### Estimated Vickers hardness and density of crystals that contain aluminium

For 8 crystals that contain aluminium, the estimated Vickers hardness and density below were computed with PET-OMat-S using UPET 0.3.1.

| crystal | structure | estimated Vickers hardness (GPa) | density (g/cm³) |
|---|---|---|---|
| Al2GaSb2As | Pm | 4.67 | 4.4 |
| Al8SbAs7 | Pm | 5.80 | 3.7 |
| AlIn5As3N3 | P3m1 | 4.17 | 5.6 |
| Al3In3Sb2AsP3 | Pmm2 | 4.33 | 4.3 |
| Al2GaInSb4 | Pm | 3.66 | 4.7 |
| GaAlSb2 | P-4m2 | 4.46 | 4.7 |
| AlIn5Sb6 | Cm | 2.68 | 5.2 |
| AlB3As2P2 | R3m | 9.76 | 3.8 |

In most pairs of crystals, the one with the higher estimated Vickers hardness has the lower density. Al2GaSb2As goes against this: its estimated Vickers hardness is higher than that of Al3In3Sb2AsP3 (4.67 GPa against 4.33 GPa), yet its density is higher (4.4 g/cm³ against 4.3 g/cm³).